Calculated ionisation energy, electron affinity and band gap of films with (11-20) faces

Below are 6 films with (11-20) faces with their ionisation energy, electron affinity and band gap, all computed with WC using SIESTA. The calculations use structures relaxed previously with PBE.

| crystal | crystal structure | film | ionisation energy (eV) | electron affinity (eV) | band gap (eV) |
|---|---|---|---|---|---|
| CsK3Cl4(11-20) | R-3m | 4.6 Å | 5.721 | 0.51 | 5.21 |
| KCaCO3F(11-20) | P-6m2 | 7.7 Å | 5.418 | 1.20 | 4.22 |
| BaPbSeS(11-20) | R3m | 9.0 Å | 3.848 | 1.86 | 1.99 |
| MgZnO2(11-20) | P3m1 | 4.9 Å | 5.390 | 3.11 | 2.28 |
| MgZn2HgO4(11-20) | P3m1 | 6.7 Å | 5.356 | 4.25 | 1.10 |
| GaAlP2(11-20) | R3m | 9.7 Å | 5.371 | 4.42 | 0.95 |

CsK3Cl4(11-20) has the highest ionisation energy in the table (5.721 eV), and BaPbSeS(11-20) has the lowest ionisation energy (3.848 eV). A larger band gap generally goes with a higher ionisation energy here, though not in every case. An exception: BaPbSeS(11-20) has a larger band gap than GaAlP2(11-20) (1.99 eV against 0.95 eV), yet its ionisation energy is lower (3.848 eV against 5.371 eV).